### Computed minimum direct gaps for crystals of three elements

The following table holds minimum direct gaps of 18 crystals of three elements, as computed with GLLB-SC in GPAW 26.7.0. We take structures that were relaxed beforehand with PBEsol, not with the method of these calculations. The mean atomic mass is not a calculated result. It follows directly from the formula.

\begin{tabular}{lrrr}
\hline
crystal & structure & minimum direct gap (eV) & mean atomic mass (u) \\
\hline
Al3GaO6 & Pm & 6.00 & 24.67 \\
LiGaO2 & R-3m & 6.84 & 27.17 \\
Hf3TiO8 & C222 & 5.52 & 59.28 \\
Ba2BrN & R-3m & 2.68 & 92.14 \\
TaAlO4 & C2/c & 5.76 & 45.32 \\
Al2GaSb3 & I-4m2 & 1.29 & 81.49 \\
HfTiO4 & P2\_1 & 4.65 & 48.39 \\
ZrHfS4 & P2\_1/m & 1.91 & 66.33 \\
CaMg2As2 & P-3m1 & 3.05 & 47.71 \\
Cd5Te4Se & I-4 & 1.40 & 115.14 \\
TlBiCl4 & Cmmm & 3.21 & 92.53 \\
ScTaO4 & P-4m2 & 5.16 & 48.32 \\
ZnCdF4 & Cmmm & 6.02 & 42.30 \\
HfSnN2 & Ima2 & 2.72 & 81.30 \\
LiGaO2 & Pna2\_1 & 6.06 & 27.17 \\
Si3SnO8 & P2/m & 5.51 & 27.58 \\
Be3CdF8 & C2/m & 9.33 & 24.29 \\
Zr3Si3N8 & R-3m & 3.14 & 33.57 \\
\hline
\end{tabular}

- We see a general tendency for a larger minimum direct gap to go with a lower mean atomic mass.
- Hf3TiO8 and Zr3Si3N8 do not fit the tendency. With the larger minimum direct gap (5.52 eV against 3.14 eV), Hf3TiO8 still has the higher mean atomic mass (59.28 u against 33.57 u).
- Likewise, the comparison of TlBiCl4 with ZrHfS4 runs against the tendency. TlBiCl4 has the larger minimum direct gap, 3.21 eV compared with 1.91 eV, but its mean atomic mass of 92.53 u is higher than the 66.33 u we compute for ZrHfS4.
- Be3CdF8 has the largest minimum direct gap in the table, at 9.33 eV, and Al2GaSb3 the smallest, at 1.29 eV.